Table of calculated surface energy and mean nearest-neighbour distance: films that contain copper

Listed below are the surface energy and mean nearest-neighbour distance of 8 films that contain copper, as calculated with PBEsol in GPAW 26.7.0.

| crystal | crystal structure | film | surface energy (J/m²) | mean nearest-neighbour distance (Å) |
|---|---|---|---|---|
| CoNiCuRu(100) | I-4m2 | 5.3 Å | 2.75 | 2.447 |
| NiCu2(001) | I4/mmm | 10.6 Å | 1.82 | 2.463 |
| AlCuAg(100) | I4mm | 7.8 Å | 1.50 | 2.553 |
| ScCu(010) | Cmcm | 14.8 Å | 1.29 | 2.645 |
| CuPd3(100) | I4/mmm | 3.8 Å | 1.92 | 2.591 |
| Cu2AgSn(100) | Pmn2_1 | 8.9 Å | 0.93 | 2.655 |
| Al4Cu(110) | Immm | 9.0 Å | 0.94 | 2.681 |
| YCu2Ge2(100) | I4/mmm | 6.0 Å | 1.60 | 2.506 |

An inverse relation between mean nearest-neighbour distance and surface energy is seen: the crystals with a larger mean nearest-neighbour distance mostly show a lower surface energy. An exception to this tendency is provided by CuPd3(100) and YCu2Ge2(100): CuPd3(100) has the larger mean nearest-neighbour distance of the two (2.591 Å against 2.506 Å), yet its surface energy (1.92 J/m²) is higher than that of YCu2Ge2(100) (1.60 J/m²).